**A table of band gaps for crystals of three elements**

We used VASP 6.6.1 with HSE03 to calculate the band gaps of 15 crystals of three elements. The table shows what came out. For the crystal structures we relied on a previous relaxation done with r2SCAN. The mean atomic mass in the table is not a calculated result, since it follows directly from the formula.

| crystal | structure | band gap (eV) | mean atomic mass (u) |
|---|---|---|---|
| Mg2SeS | R3m | 3.6 | 39.91 |
| CdCN2 | R-3m | 3.4 | 38.11 |
| Al3InN4 | Cm | 3.3 | 31.47 |
| SrTiO3 | I4/mcm | 3.0 | 36.70 |
| MnSnO3 | R-3 | 2.1 | 44.33 |
| Zr2SN2 | P-3m1 | 1.3 | 48.50 |
| MgGeN2 | P3m1 | 1.2 | 31.24 |
| CdSnTe2 | R3m | 1.0 | 121.58 |
| Ge2Bi2S5 | Cm | 0.8 | 80.39 |
| AlSiP3 | Pnma | 0.7 | 29.60 |
| Li2PdI6 | I4/mmm | 0.5 | 97.97 |
| Ga5Sb2P3 | R3m | 0.2 | 68.51 |
| ZrPtSi | Pnma | 0.0 | 104.80 |
| PtRu2W | Amm2 | 0.0 | 145.26 |
| Nb2PtW | Amm2 | 0.0 | 141.18 |

- The mean atomic mass is almost the same for Al3InN4 (31.47 u) and MgGeN2 (31.24 u), while the band gap differs clearly: 3.3 eV against 1.2 eV.
- Most of the time, the crystals whose mean atomic mass is higher are the ones whose band gap is smaller.
- This does not hold for Mg2SeS and AlSiP3, though: the mean atomic mass of Mg2SeS is higher (39.91 u compared with 29.60 u), yet its band gap is larger than that of AlSiP3 (3.6 eV compared with 0.7 eV).
- On average, the band gap is 0.0 eV for the 3 crystals that contain platinum and 1.8 eV for the rest.